# Formation energy and lattice parameter a of crystals with the fluorite structure

The following table contains calculated values: the formation energy and lattice parameter a of 10 crystals with the fluorite structure, obtained with PET-OMAD-S in UPET 0.3.1. The mean atomic mass is included for reference. It is derived from the formula, not from the calculations.

<table>
<tr><th>crystal</th><th>formation energy (eV/atom)</th><th>a (Å)</th><th>mean atomic mass (u)</th></tr>
<tr><td>LuI2</td><td>-0.954</td><td>7.37</td><td>143</td></tr>
<tr><td>LuBr2</td><td>-1.283</td><td>6.79</td><td>112</td></tr>
<tr><td>CuSn2</td><td>-0.011</td><td>6.39</td><td>100</td></tr>
<tr><td>RhSn2</td><td>-0.451</td><td>6.32</td><td>113</td></tr>
<tr><td>ZnGa2</td><td>0.034</td><td>5.99</td><td>68</td></tr>
<tr><td>LiAl2</td><td>0.216</td><td>5.91</td><td>20</td></tr>
<tr><td>WSi2</td><td>0.376</td><td>5.83</td><td>80</td></tr>
<tr><td>MoSi2</td><td>0.218</td><td>5.79</td><td>51</td></tr>
<tr><td>PdSi2</td><td>-0.289</td><td>5.75</td><td>54</td></tr>
<tr><td>LuN2</td><td>0.267</td><td>5.25</td><td>68</td></tr>
</table>

LuI2 shows the largest lattice parameter a in the table (7.37 Å), while the smallest belongs to LuN2 (5.25 Å). As the mean atomic mass increases, the lattice parameter a mostly increases too. Compare LuN2 with LiAl2. The mean atomic mass is higher for LuN2 (68 u, against 20 u), while the lattice parameter a of LuN2 is smaller (5.25 Å, against 5.91 Å).